For 13 hydrogen interstitials, the maximum shift of a host atom, defect formation energy and maximum gap near the Fermi level were calculated with r2SCAN, using GPAW 26.7.0, and the results are collected in the following table.

\begin{tabular}{lrrrrr}
\hline
crystal & crystal structure & defect & max. shift of a host atom (Å) & defect formation energy (eV) & max. gap near the Fermi level (eV) \\
\hline
Ge4SnTe3Se2 & Cm & H interstitial, cell of 31 atoms & 0.56 & 1.50 & 0.335 \\
CdAs2 & I4\_122 & H interstitial, cell of 25 atoms & 0.55 & 1.21 & 0.674 \\
Si5Ge3 & Amm2 & H interstitial, cell of 33 atoms & 0.47 & 1.63 & 0.421 \\
Al2GaInSe6 & R3 & H interstitial, cell of 31 atoms & 0.44 & 1.40 & 0.758 \\
Ta2O5 & Pbam & H interstitial, cell of 29 atoms & 0.40 & 1.30 & 3.521 \\
MgZn4O5 & Cm & H interstitial, cell of 31 atoms & 0.36 & 1.73 & 1.536 \\
Ga2Te5 & I4/m & H interstitial, cell of 29 atoms & 0.35 & 1.31 & 1.147 \\
GeO2 & P4\_2/mnm & H interstitial, cell of 25 atoms & 0.22 & 2.31 & 2.454 \\
ZrSnS4 & Imma & H interstitial, cell of 25 atoms & 0.19 & 0.16 & 0.717 \\
Li2S & antifluorite & H interstitial, cell of 49 atoms & 0.03 & 2.11 & 1.760 \\
BaSr3F8 & Pm-3m & H interstitial, cell of 25 atoms & 0.01 & 2.29 & 3.894 \\
AlF3 & ReO3 type & H interstitial, cell of 33 atoms & 0.01 & 2.44 & 4.737 \\
SrCl2 & fluorite & H interstitial, cell of 25 atoms & 0.01 & 2.20 & 3.753 \\
\hline
\end{tabular}

In general, a larger maximum gap near the Fermi level goes together with a smaller maximum shift of a host atom. Compare the H interstitial in Ta2O5 with the H interstitial in ZrSnS4. The maximum gap near the Fermi level is larger for the H interstitial in Ta2O5 (3.521 eV, against 0.717 eV), while the maximum shift of a host atom of the H interstitial in Ta2O5 is larger (0.40 Å, against 0.19 Å). The H interstitial in AlF3 shows the largest maximum gap near the Fermi level in the table (4.737 eV), while the smallest belongs to the H interstitial in Ge4SnTe3Se2 (0.335 eV). All defects considered are neutral. Their energies are given for atoms exchanged with the pure elements.